Calculated maximum zone-centre phonon frequency without LO shift, minimum optical phonon frequency and formation energy of crystals that contain carbon

Listed are 15 crystals that contain carbon together with their maximum zone-centre phonon frequency without LO shift, minimum optical phonon frequency and formation energy. The numbers come from calculations with SevenNet-l3i5, run in SevenNet. Unlike the other columns, the mean atomic mass comes from the formula alone and needs no calculation.

| crystal | max. phonon at Γ, no LO shift (cm⁻¹) | min. optical phonon at Γ (cm⁻¹) | formation energy (eV/atom) | mean atomic mass (u) |
|---|---|---|---|---|
| Ge7C (P-43m) | 504.40 | 68.5 | 0.277 | 65 |
| VWCN (Pmm2) | 727.34 | 143.3 | −0.551 | 65 |
| Cr2Al2C3 (C2/m) | 706.78 | 188.7 | 0.059 | 28 |
| Ta2Mo2CN (I-4m2) | 642.02 | 97.2 | −0.422 | 97 |
| Ti3Mo3Si2C4 (P-3m1) | 681.55 | 53.0 | −0.529 | 45 |
| HfAl2CN2 (I4/mmm) | 824.81 | −190.5 | −0.928 | 45 |
| NbSiC2 (P-4m2) | 742.97 | 206.3 | 0.041 | 36 |
| HfV2CN2 (P3m1) | 735.56 | −212.8 | −1.040 | 53 |
| RuWCN (P3m1) | 867.12 | −35.9 | 0.187 | 78 |
| VSiSnC (P3m1) | 899.79 | 63.0 | 0.727 | 52 |
| MgInHC (P4/mmm) | 707.68 | −423.9 | 0.525 | 38 |
| Hf4AlGeC2 (P-6m2) | 511.23 | 45.2 | −0.811 | 105 |
| Si2CO6 (C222) | 1219.98 | −132.8 | −2.085 | 18 |
| TiTaNbC3 (Imm2) | 648.89 | 112.9 | −0.735 | 60 |
| TiCrC2 (R-3m) | 640.91 | 135.9 | −0.410 | 31 |

There is no clear trend linking the formation energy to the minimum optical phonon frequency in this set. For the 3 entries that contain hafnium, the formation energy averages −0.926 eV/atom. For all other entries the average is −0.243 eV/atom. The phonon frequencies below follow the usual convention, with imaginary values printed as negative numbers. Their presence means this form of the structure is not stable.